### Band gaps: crystals that contain scandium

We calculated the band gaps of 13 crystals that contain scandium with LDA, using ABINIT. The table collects the results. The geometries come from an earlier relaxation with PBEsol, not from the method used for the values. Mean atomic mass is given for reference. It is determined by the formula, not computed.

```
crystal            band gap (eV)  mean atomic mass (u)
ScAu (CsCl type)            0.00                 121.0
Sc3AuRh2 (P-3m1)            0.00                  89.6
ScBiTeO2 (I4mm)             0.62                  82.7
ScAuO2 (P6_3/mmc)           1.84                  68.5
Sc3InB (Pm-3m)              0.00                  52.1
ScTaO4 (Cmmm)               2.52                  48.3
Na3ScIn2S6 (C2/m)           1.66                  44.7
ScZnInO4 (R3m)              1.86                  41.3
Sc2TaNbO8 (P2)              3.69                  41.0
KScTi2O6 (Pmm2)             2.94                  27.6
Sc2SiGeO7 (Cm)              4.42                  27.5
ScAlB2N4 (Pm)               1.95                  18.7
ScB2N3 (P3m1)               1.25                  18.1
```

Mean band gap: 2.56 eV for the 7 crystals that contain oxygen, 0.81 eV for all others. Crystals with a larger band gap mostly have a lower mean atomic mass.

Compare ScTaO4 and ScB2N3. The band gap of ScTaO4 is larger, 2.52 eV against 1.25 eV, but its mean atomic mass is higher: 48.3 u against 18.1 u. The same thing happens with Sc2TaNbO8 and ScAlB2N4. The band gap of Sc2TaNbO8 is larger (3.69 eV against 1.95 eV), but its mean atomic mass, 41.0 u, is higher than that of ScAlB2N4, which is 18.7 u.